### Energy above the bulk and mean nearest-neighbour distance of single layers

The table lists 7 single layers. For each one it gives the energy above the bulk and mean nearest-neighbour distance. All values were calculated with vdW-DF-cx in VASP.

```
crystal    energy above the bulk (J/m²)  mean nearest-neighbour distance (Å)
GeSb2Te3S                         0.502                                2.875
GeSb2Te4                          0.442                                2.966
GeSb2Se4                          0.436                                2.773
WS2                               0.383                                2.407
InSbSe3                           0.348                                2.767
SnSe2                             0.322                                2.720
ZrNCl                             0.247                                2.332
```

The mean nearest-neighbour distance is largest for GeSb2Te4 (2.966 Å) and smallest for ZrNCl (2.332 Å). Compare the energy above the bulk and mean nearest-neighbour distance columns. Mostly, where the energy above the bulk is higher, the mean nearest-neighbour distance is larger too. Compare GeSb2Te3S (energy above the bulk 0.502 J/m², mean nearest-neighbour distance 2.875 Å) with GeSb2Te4 (energy above the bulk 0.442 J/m², mean nearest-neighbour distance 2.966 Å). GeSb2Te3S has the higher energy above the bulk, yet the smaller mean nearest-neighbour distance.